How crystals of space group R-3 differ in band gaps

Calculations with LDA in SIESTA give the band gaps of 6 crystals of space group R-3, collected in the table below. Structural relaxation was done beforehand, with PBE+D3(BJ). Of all the numbers in the table, only the mean atomic mass is fixed by the formula instead of calculated.

| crystal | band gap (eV) | mean atomic mass (u) |
|---|---|---|
| CaPTe3 | 1.32 | 91 |
| CaAsTe3 | 0.72 | 100 |
| Li2ReCl6 | 0.56 | 46 |
| CrSiTe3 | 0.17 | 93 |
| Pt2SnSe6 | 0.00 | 109 |
| CrGeTe3 | 0.00 | 101 |

As a rule, the band gap falls as the mean atomic mass rises in this table. Not every pair fits. With a mean atomic mass of 91 u, CaPTe3 is ahead of Li2ReCl6 at 46 u, but its band gap of 1.32 eV is larger than the 0.56 eV of Li2ReCl6. Although CaAsTe3 and CrGeTe3 share nearly the same mean atomic mass (100 u and 101 u), they differ clearly in band gap, with 0.72 eV and 0.00 eV.